Listed below are 16 crystals that contain palladium together with their elastic constant C44 and Poisson's ratio. These values were obtained from r2SCAN calculations in VASP 6.6.1. Unlike the other columns, the mean atomic mass derives from the chemical formula alone.

| crystal | structure | C44 (GPa) | mean atomic mass (u) | Poisson's ratio |
|---|---|---|---|---|
| PdSe | P4_2/mmc | 7.99 | 92.7 | 0.4260 |
| PdS | P4_2/mmc | 12.80 | 69.2 | 0.4094 |
| PdTe | NiAs type | 15.43 | 117.0 | 0.4139 |
| PdS | P4_2/m | 26.48 | 69.2 | 0.3703 |
| PdSe2 | Pa-3 | 27.65 | 88.1 | 0.4201 |
| SrPd2O6 | P-31m | 37.10 | 44.1 | 0.3457 |
| AuPd2Sn | P4/mmm | 45.92 | 132.1 | 0.3973 |
| CdPd | WC type | 48.27 | 109.4 | 0.3724 |
| PdAs2 | Pa-3 | 48.87 | 85.4 | 0.2765 |
| CuPd2Sn | P4/mmm | 62.58 | 98.8 | 0.3562 |
| CdPd | P4/mmm | 70.97 | 109.4 | 0.3543 |
| PdPt | P4/mmm | 71.25 | 150.8 | 0.3831 |
| PdP2 | Pa-3 | 78.14 | 56.1 | 0.2324 |
| Co3PdSi4 | R3 | 87.38 | 49.4 | 0.3159 |
| AlPd | CsCl type | 92.33 | 66.7 | 0.3465 |
| CuPd | CsCl type | 98.03 | 85.0 | 0.3655 |

Of the crystals in the table, PdSe has the highest Poisson's ratio, at 0.4260, and PdP2 has the lowest, at 0.2324. The data indicate that Poisson's ratio and elastic constant C44 tend to move in opposite directions. A higher Poisson's ratio is mostly accompanied by a lower elastic constant C44.

This does not hold for PdPt and SrPd2O6. The Poisson's ratio is 0.3831 for PdPt and 0.3457 for SrPd2O6, whereas the elastic constant C44 is 71.25 GPa for PdPt and 37.10 GPa for SrPd2O6, so that the elastic constant C44 of PdPt is higher. A second exception is given by CuPd and PdAs2. Of the two, the higher Poisson's ratio belongs to CuPd (0.3655, against 0.2765 for PdAs2), while its elastic constant C44 of 98.03 GPa is nonetheless higher than the 48.87 GPa of PdAs2. CdPd (WC type) and CuPd have almost equal Poisson's ratios, 0.3724 and 0.3655. Their elastic constants C44, however, are clearly different: 48.27 GPa and 98.03 GPa.